### Calculated change in volume per atom and distance to the site's neighbours for point defects in crystals that contain tantalum

The change in volume per atom and distance to the site's neighbours in the following table were computed in SevenNet 0.13.0 with SevenNet-0+D3(BJ), for 8 point defects in crystals that contain tantalum.

```
crystal,crystal structure,defect,change in volume (%),mean distance to neighbours (Å)
TaNbO5,Pm,"H-doped, cell of 28 atoms",-0.4,1.98
Ta2O5,Cmmm,"Ti-doped, cell of 28 atoms",-0.6,1.99
Li2TaNbO6,R3,"Hf-doped, cell of 40 atoms",0.6,2.07
LiTaO3,R3c,"Zn-doped, cell of 70 atoms",0.7,2.17
TaNb2N3,Cm,"Hf-doped, cell of 36 atoms",0.5,2.23
Sc2TaNbO8,P2,"Y-doped, cell of 24 atoms",2.5,2.25
ScTa2AlO8,Imm2,"P-doped, cell of 36 atoms",2.2,2.36
TaGaO4,P2/c,12.5% S,10.2,2.38
```

The smallest distance to the site's neighbours belongs to H-doped TaNbO5, at 1.98 Å. The largest belongs to TaGaO4 with 12.5% S, at 2.38 Å. On the whole, the distance to the site's neighbours tends to be larger where the change in volume per atom is larger. This does not hold for H-doped TaNbO5 and Ti-doped Ta2O5. Although H-doped TaNbO5 has a larger change in volume per atom, -0.4 % against -0.6 %, its distance to the site's neighbours of 1.98 Å is smaller than the 1.99 Å of Ti-doped Ta2O5.